**Films with (010) faces: calculated electron affinity, ionisation energy and minimum direct gap**

We used VASP with r2SCAN to calculate the electron affinity, ionisation energy and minimum direct gap of 7 films with (010) faces, and the table summarizes what came out. The crystal structures had been relaxed beforehand with PBEsol.

| crystal | crystal structure | film | electron affinity (eV) | ionisation energy (eV) | minimum direct gap (eV) |
|---|---|---|---|---|---|
| YScIn2N4(010) | Cm | 8.3 Å | 3.7 | 3.98 | 0.34 |
| GeSnTeSe(010) | R3m | 8.4 Å | 4.0 | 4.76 | 0.86 |
| NbNO(010) | P2_1/c | 7.5 Å | 2.0 | 3.14 | 1.10 |
| CdHg2Te3(010) | Imm2 | 6.9 Å | 4.0 | 5.29 | 1.32 |
| Li2AlGaO4(010) | C2/m | 7.1 Å | 2.9 | 6.08 | 3.20 |
| SiGeO4(010) | P2_1/c | 8.7 Å | 5.4 | 8.97 | 3.59 |
| PbF2(010) | Pnma | 9.6 Å | 1.7 | 6.35 | 4.74 |

- The minimum direct gap is largest for PbF2(010) (4.74 eV) and smallest for YScIn2N4(010) (0.34 eV).
- There is a general tendency for the ionisation energy to be higher where the minimum direct gap is larger.
- NbNO(010) and YScIn2N4(010) run against this tendency. Although the minimum direct gap of NbNO(010) is larger, 1.10 eV as against 0.34 eV, its ionisation energy (3.14 eV) is lower than that of YScIn2N4(010) (3.98 eV).